# Calculated outward shift of the neighbours and maximum shift of a host atom of point defects in crystals that contain cobalt

This table gathers calculated values of outward shift of the neighbours and maximum shift of a host atom for 10 point defects in crystals that contain cobalt. The calculations used SevenNet-l3i5 and were run in SevenNet.

```
crystal	crystal structure	defect	mean outward shift of neighbours (Å)	max. shift of a host atom (Å)
CoNi3Si8	Pm-3m	Ni vacancy, cell of 23 atoms	-0.084	0.09
AlCo	R-3m	Al vacancy, cell of 31 atoms	-0.079	0.15
HfCo2	cubic Laves	Co vacancy, cell of 23 atoms	-0.047	0.05
TaNbCo4	F-43m	Nb vacancy, cell of 23 atoms	-0.041	0.17
ScTiCo4	F-43m	Ti vacancy, cell of 23 atoms	-0.004	0.33
CoCO3	R-3c	O vacancy, cell of 39 atoms	0.010	0.09
Co3NiSi8	Cmmm	Ni-on-Co antisite (site 2 of 2), cell of 24 atoms	0.031	0.03
CoSi2	fluorite	Co-on-Si antisite, cell of 24 atoms	0.076	0.09
Al2CoRu	P4/mmm	Al-on-Ru antisite, cell of 32 atoms	0.096	0.12
CoAs2	P2_1/c	As-on-Co antisite, cell of 36 atoms	0.227	0.31
```

Across these crystals, the maximum shift of a host atom gives little guide to the outward shift of the neighbours. The outward shift of the neighbours is largest for the As-on-Co antisite in CoAs2 (0.227 Å) and smallest for the Ni vacancy in CoNi3Si8 (−0.084 Å).